## Crystals that contain magnesium: band gap, mean nearest-neighbour distance and density

I ran LDA calculations in VASP 6.6.1 for 16 crystals that contain magnesium, and the table collects the resulting band gap, mean nearest-neighbour distance and density. I include the mean atomic mass for reference. It depends only on the formula.

```
crystal              band gap (eV)  mean nearest-neighbour distance (Å)  mean atomic mass (u)  density (g/cm³)
MgC2 (rutile)                  2.2                                1.540                    16            2.195
MgTi2O5 (Cmcm)                 2.8                                1.875                    25            3.771
MgS (zinc blende)              3.4                                2.425                    28            2.133
MgTi (WC type)                 0.0                                2.829                    36            3.360
MgTi (CsCl type)               0.0                                2.844                    36            3.383
MgCd2O3 (Cm)                   0.4                                2.040                    50            5.776
MgSe (P6_3mc)                  2.6                                2.546                    52            3.374
Mg5Te3Se2 (R-3m)               0.4                                2.815                    66            4.803
MgHgS2 (R3m)                   0.7                                2.451                    72            5.146
Mg2CuAg3 (R-3m)                0.0                                2.691                    73            7.155
MgCdSe2 (P-4m2)                1.4                                2.561                    74            4.645
MgAg2 (cubic Laves)            0.0                                2.834                    80            7.325
MgMn2BiSb (P3m1)               0.0                                2.564                    93            7.988
YMgPt (P-62m)                  0.0                                2.795                   103            8.458
MgAgPt (Imma)                  0.0                                2.744                   109           10.473
MgHg3Te4 (P-43m)               0.0                                2.778                   142            7.076
```

As a rule of thumb, the mean nearest-neighbour distance and the band gap pull in opposite directions here: where the mean nearest-neighbour distance is larger, the band gap tends to be smaller. Mg5Te3Se2 and MgMn2BiSb break the pattern. With 2.815 Å, Mg5Te3Se2 has the larger mean nearest-neighbour distance (against 2.564 Å for MgMn2BiSb), while its band gap of 0.4 eV is larger than the 0.0 eV of MgMn2BiSb. With a mean nearest-neighbour distance of 2.425 Å for MgS and 2.451 Å for MgHgS2, the two are nearly alike in that respect. Their band gaps, 3.4 eV and 0.7 eV, are not.